Calculated elastic constant C12, elastic constant C11 and Debye temperature for crystals that contain silver

This table holds elastic constant C12, elastic constant C11 and Debye temperature for 18 crystals that contain silver. The values come from PET-OMat-S calculations in UPET 0.3.1.

```
crystal        structure  C12 (GPa)  C11 (GPa)  elastic Debye temperature (K)
Ag6WSiO8              R3      33.19         57                          178.7
AlAgTe2            I-42d      36.35         57                          187.6
CuAgSnBi            P3m1      50.91         76                          147.8
AgPtSn2            P-3m1      51.17         79                          165.0
Ca3Ag3Sb2P           P-6      29.12         87                          264.3
MgHfTlAg           F-43m      68.11         88                          174.5
Ag2F           CdI2 type      54.75         95                          203.0
Al9CuAg2          P4/mmm      64.68        100                          168.6
NiAgSn2            P-3m1      51.14        103                          222.1
Y2AgGe2           P4/mbm      59.47        115                          313.7
Cu2Ag        cubic Laves      93.79        153                          285.4
CoAg              P4/nmm      72.44        170                          276.5
In3Ni6Cu2Ag        P-6m2      97.40        173                          297.5
TiAl5AgMo         P4/mmm     100.55        177                          472.2
TaAl2Ag           I4/mmm      72.41        201                          297.6
Al6Co3Ni2Ag        P-3m1     102.90        260                          430.4
Al4Co2AgRu        I4/mmm      88.23        264                          482.4
AgPt           NiAs type     116.89        273                          245.4
```

Where the elastic constant C11 is higher, the Debye temperature is mostly higher as well. One exception: AgPt has a higher elastic constant C11 than Y2AgGe2 (273 GPa against 115 GPa), while its Debye temperature is lower (245.4 K against 313.7 K). The Debye temperature is highest for Al4Co2AgRu (482.4 K) and lowest for CuAgSnBi (147.8 K). The 3 crystals that contain cobalt have a mean Debye temperature of 396.4 K, the others one of 241.6 K.